The maximum zone-centre phonon frequency without LO shift, volume per atom and formation energy of 14 crystals of three elements were obtained from PET-OMat-S calculations performed with UPET and are collected in the table. The mean atomic mass is not a result of the calculations but follows directly from the chemical formula.

```
crystal    structure  max. phonon at Γ, no LO shift (cm⁻¹)  volume per atom (Å³)  mean atomic mass (u)  formation energy (eV/atom)
B2AsN          P-4m2                                 804.9                 9.732                 27.64                      0.0983
ZrTi2N3         C2/m                                 619.0                10.514                 38.16                     −1.7491
Al2FeNi5      I4/mmm                                 363.7                11.450                 50.41                     −0.3680
ZrNi6Si4       P-6m2                                 416.7                12.282                 50.52                     −0.6735
CrCdS2           R3m                                 286.4                23.283                 57.13                     −0.4399
MnReS4          P2/m                                 442.8                15.186                 61.56                     −0.3885
TiTaC2        P4/mmm                                 621.9                10.747                 63.21                     −0.8248
Mn2Ni9Pt      P4/mmm                                 280.1                11.563                 69.43                     −0.1002
GdMgCo4        F-43m                                 262.8                14.454                 69.55                     −0.0924
Zr3Zn2Ag3       Pmm2                                 199.4                19.053                 91.01                     −0.0013
TiWSe2         P-3m1                                 236.6                16.892                 97.41                     −0.2779
Hf2W2C3         R-3m                                 659.0                12.791                108.67                     −0.2320
Ge3Sn3Pb4       Imm2                                 203.2                35.244                140.28                      0.1897
BaTiPt4        F-43m                                 205.0                19.434                160.92                     −0.3681
```

The extremes of the volume per atom are given by Ge3Sn3Pb4 with 35.244 Å³ at the upper end and by B2AsN with 9.732 Å³ at the lower end. The volume per atom and the maximum zone-centre phonon frequency without LO shift are found to change in opposite directions in most cases. MnReS4 goes against this: its volume per atom is larger than that of Mn2Ni9Pt (15.186 Å³ against 11.563 Å³), yet its maximum zone-centre phonon frequency without LO shift is higher (442.8 cm⁻¹ against 280.1 cm⁻¹).